Table of density of states near the Fermi level, formation energy and Fermi velocity, calculated with LDA in VASP, covering 10 crystals that contain platinum.

```
crystal      structure  DOS within 0.2 eV of the Fermi level (states/eV per atom)  formation energy (eV/atom)  mean Fermi velocity (×10⁵ m/s)
AlCuPt2         I4/mmm                                                      0.237                     -0.7326                           9.714
PtGeAs    half-Heusler                                                      0.449                     -0.2798                           7.847
AlCuAgPt          Pmmm                                                      0.365                     -0.3931                           7.030
MgNbPt2         P4/mmm                                                      0.376                     -0.7905                           6.129
PtTe2        CdI2 type                                                      0.407                     -0.4211                           5.947
PtRhMo2           Pmm2                                                      0.559                     -0.3214                           5.384
PtW2          fluorite                                                      1.079                      0.9125                           4.769
AgPtMo2           Pmm2                                                      0.578                      0.0608                           3.861
ZrPt3       Cu3Au type                                                      0.162                     -1.0739                           3.842
NiPtMo2           Pmm2                                                      0.791                     -0.1945                           3.430
```

On the whole, crystals with a higher formation energy also have a higher density of states near the Fermi level, though not without exception. Against the trend, AlCuPt2 has a density of states near the Fermi level of 0.237 states/eV per atom, lower than the 0.376 states/eV per atom of MgNbPt2, even though its formation energy of -0.7326 eV/atom is higher than the -0.7905 eV/atom of MgNbPt2. Range of formation energy: from -1.0739 eV/atom for ZrPt3 up to 0.9125 eV/atom for PtW2.